# Volume per atom, density and Debye temperature in a set of crystals that contain tantalum

Below you'll find volume per atom, density and Debye temperature of 19 crystals that contain tantalum, as calculated with PBEsol in VASP 6.6.1.

```
crystal            volume per atom (Å³)  density (g/cm³)  elastic Debye temperature (K)
TaTe4 (P4/mcc)                    28.75             7.99                          175.0
Ta2Nb3 (R-3m)                     17.54            12.13                          270.6
TiTa2 (Cmcm)                      17.19            13.19                          195.3
TaNbW2 (Pmmm)                     16.47            16.17                          296.5
TaNbP4 (Cm)                       15.59             7.06                          532.1
Ta2Al5Rh (P4/mmm)                 15.50             8.03                          416.8
ZrTaV4 (F-43m)                    15.24             8.64                          191.9
TiTaPtRu (Pmmm)                   15.22            14.31                          330.5
Ta2Ni (I4/mcm)                    15.21            15.31                          322.9
TaV3 (Fm-3m)                      14.19             9.76                          280.9
Ta2SeC (Imm2)                     14.17            13.27                          457.7
TaCu2 (P6/mmm)                    13.36            12.76                          369.2
Rb2TaNbO6 (Fm-3m)                 13.06             6.88                          601.2
LuTa2InO8 (P2)                    12.26             8.80                          389.6
TaNbP2O10 (P4mm)                  12.06             4.88                          536.6
Sc2TaNbO8 (P2)                    11.57             5.88                          509.3
TaNbC2 (Imm2)                     11.34            10.91                          507.1
Ta2AlRhO8 (Imm2)                  10.70             8.02                          546.0
TiTa2N3 (I4/mmm)                  10.15            12.31                          554.6
```

For TaTe4 the Debye temperature is 175.0 K, the lowest in the set, whereas Rb2TaNbO6 reaches 601.2 K, the highest. In general, a larger volume per atom goes with a lower Debye temperature in this table. Against the tendency, TaNbP4 and TaCu2 stand the other way round in Debye temperature: TaNbP4 has the larger volume per atom (15.59 Å³ vs. 13.36 Å³), but a Debye temperature of 532.1 K, which is higher than 369.2 K. The same thing happens with Ta2Al5Rh and TaV3. Although Ta2Al5Rh has a larger volume per atom (15.50 Å³ vs. 14.19 Å³), its Debye temperature is higher, with 416.8 K for Ta2Al5Rh against 280.9 K for TaV3. For the 5 entries that contain oxygen, the mean Debye temperature comes to 516.5 K. The remaining crystals average 350.1 K. Between TaV3 and Ta2SeC there is little difference in volume per atom (14.19 Å³ vs. 14.17 Å³), but a clear one in Debye temperature (280.9 K vs. 457.7 K).